# Volume per atom, Debye temperature, longitudinal speed of sound and Poisson's ratio of crystals that contain sodium from calculation

The table below gives the volume per atom, Debye temperature, longitudinal speed of sound and Poisson's ratio for 11 crystals that contain sodium. All values were obtained from SevenNet-l3i5 calculations carried out in SevenNet 0.13.0.

```
crystal        structure  volume per atom (Å³)  elastic Debye temperature (K)  longitudinal speed of sound (km/s)  Poisson's ratio
NaLiAl2O4           C2/m                  9.11                            802                               8.652            0.237
NaLi2Rh3O6          C2/m                 10.40                            408                               5.626            0.356
NaNb2BiO6          Fm-3m                 13.34                            410                               6.116            0.355
Na3LiB4O8             P1                 12.69                            441                               5.790            0.300
NaCl           rock salt                 23.04                            298                               4.528            0.265
Na4SiGeO6             Cm                 13.85                            444                               5.837            0.282
BaNa4SrCd2Sb4         Pm                 30.96                            127                               2.733            0.383
NaSbO2              R-3m                 14.46                            356                               4.798            0.289
NaSr2AuO4         P4/mmm                 15.48                            336                               4.500            0.269
Na2HIO              Pnma                 25.22                            155                               2.634            0.318
Na2Pb6BiSbO12        R-3                 16.23                            212                               3.365            0.354
```

The volume per atom and the Debye temperature are inversely correlated: where the volume per atom is larger, the Debye temperature is usually lower. This trend is not without exceptions. Na4SiGeO6 has a larger volume per atom than NaLi2Rh3O6 (13.85 Å³ against 10.40 Å³), yet its Debye temperature is higher (444 K against 408 K). Of all entries, the volume per atom is largest for BaNa4SrCd2Sb4, at 30.96 Å³, and smallest for NaLiAl2O4, at 9.11 Å³. The mean volume per atom is 10.73 Å³ among the 3 crystals that contain lithium and 19.07 Å³ among the remaining ones.